Computed electron affinity, band gap and ionisation energy for a set of films that contain zinc

The table below lists the electron affinity, band gap and ionisation energy of 12 films that contain zinc, calculated with PBEsol in the unnamed plane-wave code.

```json
[
  {"crystal": "Mg2ZnCd2S5(100)", "crystal structure": "Imm2", "film": "8.0 Å", "electron affinity (eV)": 3.91, "band gap (eV)": 2.24, "ionisation energy (eV)": 6.1},
  {"crystal": "Mg2Zn2CdTe5(010)", "crystal structure": "Imm2", "film": "8.9 Å", "electron affinity (eV)": 3.55, "band gap (eV)": 1.91, "ionisation energy (eV)": 5.5},
  {"crystal": "ZnCdSeS(11-20)", "crystal structure": "R3m", "film": "10.0 Å", "electron affinity (eV)": 4.15, "band gap (eV)": 1.57, "ionisation energy (eV)": 5.7},
  {"crystal": "Mg3ZnO4(11-20)", "crystal structure": "R-3m", "film": "6.0 Å", "electron affinity (eV)": 3.32, "band gap (eV)": 1.49, "ionisation energy (eV)": 4.8},
  {"crystal": "Zn2GaNO2(100)", "crystal structure": "Cmc2_1", "film": "14.4 Å", "electron affinity (eV)": 4.41, "band gap (eV)": 1.33, "ionisation energy (eV)": 5.7},
  {"crystal": "Zn4BeTe2Se3(100)", "crystal structure": "Imm2", "film": "6.1 Å", "electron affinity (eV)": 3.99, "band gap (eV)": 1.29, "ionisation energy (eV)": 5.3},
  {"crystal": "MgZn4O5(110)", "crystal structure": "I4/mmm", "film": "4.3 Å", "electron affinity (eV)": 3.94, "band gap (eV)": 1.10, "ionisation energy (eV)": 5.0},
  {"crystal": "HgZnTe2(110)", "crystal structure": "I-42d", "film": "11.1 Å", "electron affinity (eV)": 4.03, "band gap (eV)": 0.97, "ionisation energy (eV)": 5.0},
  {"crystal": "Zn4TeSe2S(100)", "crystal structure": "I-42m", "film": "11.4 Å", "electron affinity (eV)": 4.15, "band gap (eV)": 0.65, "ionisation energy (eV)": 4.8},
  {"crystal": "MgZnSe2(10-10)", "crystal structure": "R-3m", "film": "7.7 Å", "electron affinity (eV)": 4.64, "band gap (eV)": 0.32, "ionisation energy (eV)": 5.0},
  {"crystal": "ZnSnTeSe(11-20)", "crystal structure": "R3m", "film": "6.1 Å", "electron affinity (eV)": 4.35, "band gap (eV)": 0.22, "ionisation energy (eV)": 4.6},
  {"crystal": "Zn2GeSnAs4(100)", "crystal structure": "I-4", "film": "5.7 Å", "electron affinity (eV)": 4.81, "band gap (eV)": 0.16, "ionisation energy (eV)": 5.0}
]
```

On the whole, the electron affinity tends to fall as the band gap rises. The tendency does not hold for ZnCdSeS(11-20) and MgZn4O5(110). The band gap is 1.57 eV for ZnCdSeS(11-20) and 1.10 eV for MgZn4O5(110), while the electron affinity is 4.15 eV and 3.94 eV respectively, so the electron affinity of ZnCdSeS(11-20) is larger. In terms of electron affinity, the extremes are Zn2GeSnAs4(100) (4.81 eV) and Mg3ZnO4(11-20) (3.32 eV).